For 12 crystals that contain antimony, the densities of states near the Fermi level were calculated with LDA. The calculations were done in CP2K. The table shows the results. The atomic positions and cells were relaxed with r2SCAN beforehand. The mean atomic mass column was not calculated. It comes from the formula of each crystal.

| crystal | structure | DOS within 0.2 eV of the Fermi level (states/eV per atom) | mean atomic mass (u) |
|---|---|---|---|
| AlInBSb3 | Cm | 0.03 | 86.32 |
| CaZn2Sb2 | P-3m1 | 0.04 | 82.87 |
| Al2B3Sb5 | R3m | 0.07 | 69.52 |
| AlGa4Sb4N | R3m | 0.12 | 80.69 |
| SnSb2Te2S2 | R-3m | 0.14 | 97.36 |
| ScSbS2 | C2/c | 0.16 | 57.71 |
| Cu2AgSbSe4 | I-42m | 0.18 | 84.08 |
| Cu3SbS4 | I-42m | 0.21 | 55.08 |
| In3SbTe2 | Immm | 0.31 | 120.24 |
| Mg3Cu3Sb4 | P-43m | 0.39 | 75.06 |
| NiSb2 | Pnnm | 0.42 | 100.74 |
| KNi2Sb2P2 | Immm | 0.43 | 65.99 |

Among these crystals, the density of states near the Fermi level is highest for KNi2Sb2P2, with 0.43 states/eV per atom. It is lowest for AlInBSb3, with 0.03 states/eV per atom. In this table, the density of states near the Fermi level and the mean atomic mass are not clearly related. The 3 crystals that contain aluminium have a mean density of states near the Fermi level of 0.07 states/eV per atom. The other crystals have a mean density of states near the Fermi level of 0.25 states/eV per atom.